Using r2SCAN+rVV10 as implemented in VASP, we computed the band gap, ionisation energy and electron affinity of 17 sheets that contain hafnium. The table below summarizes these values. All structures had previously been relaxed with PBE+D3(BJ), a different method from the one used for the properties.

```
crystal            form  band gap (eV)  ionisation energy (eV)  electron affinity (eV)
Hf3TeS5    single layer          0.171                    5.14                   4.968
Hf2TeSe3   single layer          0.240                    5.31                   5.072
HfTiSe2S2  single layer          0.203                    5.70                   5.495
HfSe2          4 layers          0.672                    5.79                   5.117
ZrHfSe4        3 layers          0.568                    5.81                   5.238
ZrHf3Se8   single layer          0.767                    5.83                   5.065
Zr2HfSe6   single layer          0.711                    5.85                   5.139
HfSeS          3 layers          0.892                    6.03                   5.135
HfSn2Se6       2 layers          0.546                    6.16                   5.613
HfBrN          3 layers          2.172                    6.41                   4.243
HfS2           3 layers          1.423                    6.65                   5.226
ZrHf4S10       2 layers          1.408                    6.67                   5.259
ZrHfS4         3 layers          1.312                    6.67                   5.355
ZrHf2S6    single layer          1.489                    6.69                   5.204
Hf2SnS6        2 layers          1.332                    6.86                   5.531
ZrHfN2Cl2  single layer          2.370                    6.93                   4.561
HfSn2S6    single layer          1.353                    7.15                   5.795
```

The band gap ranges from 0.171 eV for Hf3TeS5 up to 2.370 eV for ZrHfN2Cl2. In general, the ionisation energy is higher where the band gap is larger, although the trend is not strict. The trend does not hold for HfBrN and Hf2SnS6. Although the band gap of HfBrN, 2.172 eV, is larger than that of Hf2SnS6, 1.332 eV, its ionisation energy is lower, at 6.41 eV against 6.86 eV. Averaged over the 8 crystals that contain selenium, the band gap is 0.575 eV, compared with 1.448 eV for the remaining ones.